**The density of states near the Fermi level and substitution energy of gallium-doped crystals from calculation**

The table that follows gives calculated values of density of states near the Fermi level and substitution energy for 13 gallium-doped crystals. All calculations were run in SIESTA with PBE.

| crystal | crystal structure | defect | DOS within 0.4 eV of the Fermi level (states/eV per atom) | substitution energy (eV) |
|---|---|---|---|---|
| AlRh | CsCl type | Ga-doped, cell of 32 atoms | 0.4 | 2.9 |
| Mo3Si | Pm-3n | Ga-doped, cell of 32 atoms | 0.5 | 0.6 |
| Si5GeC4 | Imm2 | Ga-doped, cell of 30 atoms | 0.1 | 0.5 |
| MgAlAu2 | P6_3/mmc | Ga-doped, cell of 32 atoms | 0.2 | 0.4 |
| Ta2SiGe | Imm2 | Ga-doped, cell of 32 atoms | 0.4 | 0.4 |
| Ti3NbSi2Ge2 | Pm | Ga-doped, cell of 32 atoms | 0.6 | 0.3 |
| TaPt4MoSi6 | Pm | Ga-doped, cell of 24 atoms | 0.3 | 0.3 |
| Al6Re | Cmcm | Ga-doped, cell of 28 atoms | 0.2 | 0.1 |
| SiGe4C | P3m1 | Ga-doped, cell of 24 atoms | 0.1 | 0.1 |
| V6FeNi | Pm-3 | Ga-doped, cell of 32 atoms | 1.1 | 0.1 |
| NiSi2 | fluorite | Ga-doped, cell of 24 atoms | 0.3 | -0.1 |
| CaAg | Cmcm | Ga-doped, cell of 24 atoms | 0.6 | -0.2 |
| BeGeAs2 | R3m | Ga-doped, cell of 28 atoms | 0.1 | -0.3 |

The substitution energy ranges from -0.3 eV for Ga-doped BeGeAs2 to 2.9 eV for Ga-doped AlRh. Ordering the crystals by substitution energy does not bring any clear order into their values of density of states near the Fermi level. Here the defects carry no charge, and the energies assume that atoms are exchanged with the pure elements.